Worked example: effective electron mass, band gap and effective hole mass of crystals of space group R3m

For this exercise we calculated the effective electron mass, band gap and effective hole mass of 8 crystals of space group R3m with MS2, using GPAW, and collected the results in the table. The structures used here were not relaxed with the same method: they had been relaxed with r2SCAN beforehand. The column with the mean atomic mass comes straight from the formula, not from the calculations.

<table>
<tr><th>crystal</th><th>electron mass (mₑ)</th><th>band gap (eV)</th><th>mean atomic mass (u)</th><th>hole mass (mₑ)</th></tr>
<tr><td>NaCNO</td><td>0.630</td><td>4.82</td><td>16.25</td><td>2.352</td></tr>
<tr><td>KClO3</td><td>1.056</td><td>5.61</td><td>24.51</td><td>2.842</td></tr>
<tr><td>NaGeNO</td><td>0.341</td><td>0.74</td><td>31.41</td><td>1.378</td></tr>
<tr><td>RbClO3</td><td>1.163</td><td>5.76</td><td>33.78</td><td>3.685</td></tr>
<tr><td>CsClO3</td><td>1.381</td><td>5.86</td><td>43.27</td><td>3.417</td></tr>
<tr><td>AlTlAsP</td><td>0.047</td><td>0.49</td><td>84.31</td><td>0.112</td></tr>
<tr><td>CdSnTe2</td><td>0.471</td><td>0.66</td><td>121.58</td><td>0.394</td></tr>
<tr><td>CdPbTe2</td><td>0.442</td><td>1.00</td><td>143.70</td><td>0.477</td></tr>
</table>

Compare the effective hole mass with the band gap: where one is larger, the other is usually larger too. NaGeNO and CdPbTe2 go against this. The effective hole mass is larger for NaGeNO (1.378 mₑ) than for CdPbTe2 (0.477 mₑ), whereas the band gap of NaGeNO, 0.74 eV, is smaller than that of CdPbTe2, 1.00 eV.